## Results for crystals of two elements: band gaps

Calculated values of band gaps follow for 13 crystals of two elements. Method: HSE06. Program: the unnamed code. Note on the mass column: it is taken from the formula and was not calculated.

```
crystal    structure  band gap (eV)  mean atomic mass (u)
LiC             Immm           4.75                     9
NiF2          rutile           5.49                    32
GaN         P6_3/mmc           2.68                    42
ZrO2        P4_2/nmc           5.67                    41
TlBr            Cmcm           3.16                   142
HfO2        fluorite           5.41                    70
TiS2            C2/m           0.77                    37
BaS3         P-42_1m           2.48                    58
CaSe     zinc blende           4.09                    60
CaSe       NiAs type           3.20                    60
MgBr2      CdI2 type           5.48                    61
Si3Ge          P-4m2           0.95                    39
BaTe     zinc blende           3.31                   132
```

There is no clear trend between the band gap and the mean atomic mass here. Compare TlBr and CaSe (NiAs type). Band gap: 3.16 eV and 3.20 eV, almost equal. Mean atomic mass: 142 u and 60 u, clearly apart. The band gap ranges from 0.77 eV for TiS2 to 5.67 eV for ZrO2.